### The surface energy and mean nearest-neighbour distance of films with (10-11) faces that contain oxygen

The following table contains the surface energy and mean nearest-neighbour distance of 9 films with (10-11) faces that contain oxygen. These values were obtained by calculation with MACE-MPA-0, run in MACE.

```
crystal        crystal structure   film  surface energy (J/m²)  mean nearest-neighbour distance (Å)
Y2TeO6(10-11)                R-3  4.9 Å                   0.75                                 1.98
MgSiO3(10-11)                R-3  8.0 Å                   1.58                                 1.78
TiO2(10-11)               P3_121  3.9 Å                   0.49                                 1.87
TiZnO3(10-11)                R-3  8.4 Å                   0.93                                 1.88
AlGaO3(10-11)                R-3  4.1 Å                   1.16                                 1.85
Ga2O3(10-11)                R-3c  8.3 Å                   1.16                                 1.86
Al2O3(10-11)                R-3c  7.9 Å                   1.92                                 1.79
ZrO(10-11)                 P-62m  7.8 Å                   0.95                                 2.16
LiNbO3(10-11)                R-3  4.3 Å                   0.74                                 1.89
```

- No crystal in the table exceeded Al2O3(10-11) in surface energy (1.92 J/m²), and none fell below TiO2(10-11) (0.49 J/m²).
- Crystals with a higher surface energy tended to have a smaller mean nearest-neighbour distance.
- This tendency did not hold for ZrO(10-11) and TiO2(10-11). Although ZrO(10-11) had the higher surface energy (0.95 J/m² against 0.49 J/m²), its mean nearest-neighbour distance of 2.16 Å was larger than the 1.87 Å of TiO2(10-11).